Calculations with PBEsol in VASP provided the effective hole mass, effective electron mass, refractive index and lattice parameter a of the 10 crystals of space group Im-3m that contain chlorine collected in the following table.

```
crystal   hole mass (mₑ)  electron mass (mₑ)  long-wavelength refractive index   a (Å)
K4BrCl3             1.14                 0.4                               1.7  7.5889
CsRb3Cl4            1.60                 0.4                               1.7  7.8869
K4Br3Cl             1.02                 0.3                               1.7  7.7845
Cs3RbCl4            1.22                 0.4                               1.7  8.0673
Rb4Br3Cl            1.06                 0.3                               1.7  8.0663
Cs4BrCl3            1.08                 0.3                               1.7  8.2406
Cs4ICl3             0.83                 0.3                               1.8  8.4349
Cs4Br3Cl            1.02                 0.3                               1.8  8.4153
K4I3Cl              0.74                 0.3                               1.8  8.2751
Cs4I3Cl             0.77                 0.3                               1.8  8.8629
```

The largest lattice parameter a in the table belongs to Cs4I3Cl, with 8.8629 Å. The smallest lattice parameter a is that of K4BrCl3, with 7.5889 Å. A higher refractive index is, for the most part, accompanied by a larger lattice parameter a. Taken as a group, the 3 crystals that contain iodine reach a mean lattice parameter a of 8.5243 Å. The mean for the rest of the table is 8.0071 Å.